# Calculated density and formation energy for crystals of space group P-6m2 that contain carbon

This file holds density and formation energy for 8 crystals of space group P-6m2 that contain carbon. The values come from PBE calculations run in VASP. Mean atomic mass comes from the chemical formula, not from the calculations. Volumes from PBE are usually a little larger than measured. Densities are therefore slightly too low.

| crystal | density (g/cm³) | formation energy (eV/atom) | mean atomic mass (u) |
|---|---|---|---|
| Ti4AlCdC2 | 5.1 | -0.660 | 44 |
| Ge2SnC | 5.7 | 0.484 | 69 |
| Zr4AlCdC2 | 6.1 | -0.649 | 66 |
| Cd3Sn3B2C2 | 6.7 | 0.930 | 74 |
| Hf4AlCdC2 | 10.6 | -0.667 | 110 |
| Hf4AlGeC2 | 10.6 | -0.797 | 105 |
| Au6TeC | 13.8 | 0.745 | 165 |
| LuYIr6B3C | 15.1 | -0.488 | 122 |

The highest formation energy belongs to Cd3Sn3B2C2 (0.930 eV/atom). The lowest formation energy belongs to Hf4AlGeC2 (-0.797 eV/atom). The mean atomic mass does not follow the formation energy in any clear way in these data. Replacing one element by the next one down its group does not move the formation energy steadily in one direction: Ti4AlCdC2 -0.660 eV/atom, Zr4AlCdC2 -0.649 eV/atom, Hf4AlCdC2 -0.667 eV/atom. For the 4 crystals that contain aluminium, the formation energy averages -0.693 eV/atom. For the remaining crystals it averages 0.418 eV/atom.